**Calculated effective electron mass, mean nearest-neighbour distance, band gap and density for crystals of space group C2/m that contain sulfur**

The effective electron mass, mean nearest-neighbour distance, band gap and density of 7 crystals of space group C2/m that contain sulfur were calculated with PBE in Quantum ESPRESSO and are gathered in the table that follows.

\begin{tabular}{lrrrr}
\hline
crystal & electron mass (mₑ) & mean nearest-neighbour distance (Å) & band gap (eV) & density (g/cm³) \\
\hline
TlBiSeS & 0.1 & 2.985 & 0.42 & 7.5 \\
AgPS3 & 1.4 & 2.162 & 1.28 & 3.1 \\
NaLi2Bi3S6 & 0.3 & 2.774 & 1.45 & 5.2 \\
LiPS3 & 1.6 & 2.145 & 1.75 & 2.0 \\
Mg4ZnS5 & 0.4 & 2.588 & 1.87 & 3.0 \\
NaPS3 & 1.7 & 2.210 & 1.90 & 2.0 \\
Pb2SO5 & 0.6 & 1.806 & 3.16 & 6.6 \\
\hline
\end{tabular}

The effective electron mass and the mean nearest-neighbour distance largely move against each other, and a smaller mean nearest-neighbour distance is found mostly among the crystals whose effective electron mass is larger. Among the crystals that break the pattern are NaPS3 and Pb2SO5, where a larger effective electron mass for NaPS3 (1.7 mₑ against 0.6 mₑ) goes with a larger mean nearest-neighbour distance (2.210 Å against 1.806 Å). As is usual for PBE, the calculated band gaps are expected to be smaller than measured ones.